This section collects bulk modulus, longitudinal speed of sound and volume per atom for 8 crystals of two elements. The values are results of GFN1-xTB calculations carried out with tblite 0.8.0.

<table>
<tr><th>crystal</th><th>structure</th><th>bulk modulus (GPa)</th><th>longitudinal speed of sound (km/s)</th><th>volume per atom (Å³)</th></tr>
<tr><td>GeC</td><td>zinc blende</td><td>159</td><td>7.3</td><td>12.4</td></tr>
<tr><td>TaW7</td><td>P2/m</td><td>312</td><td>5.3</td><td>16.7</td></tr>
<tr><td>Si3Sn</td><td>Cmcm</td><td>80</td><td>5.9</td><td>24.2</td></tr>
<tr><td>SiC3</td><td>Imm2</td><td>301</td><td>13.5</td><td>8.4</td></tr>
<tr><td>SiGe</td><td>rock salt</td><td>110</td><td>6.0</td><td>18.4</td></tr>
<tr><td>Si2Sn</td><td>I-4m2</td><td>74</td><td>5.4</td><td>25.1</td></tr>
<tr><td>TiN</td><td>rock salt</td><td>234</td><td>8.1</td><td>9.2</td></tr>
<tr><td>Si5Sn3</td><td>Pm</td><td>74</td><td>5.3</td><td>25.5</td></tr>
</table>

The largest volume per atom in the table belongs to Si5Sn3, at 25.5 Å³, and the smallest to SiC3, at 8.4 Å³. There is a general tendency for the volume per atom to be smaller in crystals whose bulk modulus is higher. An exception is found in TaW7 and TiN. The bulk modulus is 312 GPa for TaW7 and 234 GPa for TiN, so TaW7 has the higher bulk modulus, while its volume per atom, 16.7 Å³, is larger than that of TiN, 9.2 Å³. Crystals that contain tin, of which there are 3, show a mean volume per atom of 24.9 Å³, while the other crystals average 13.0 Å³.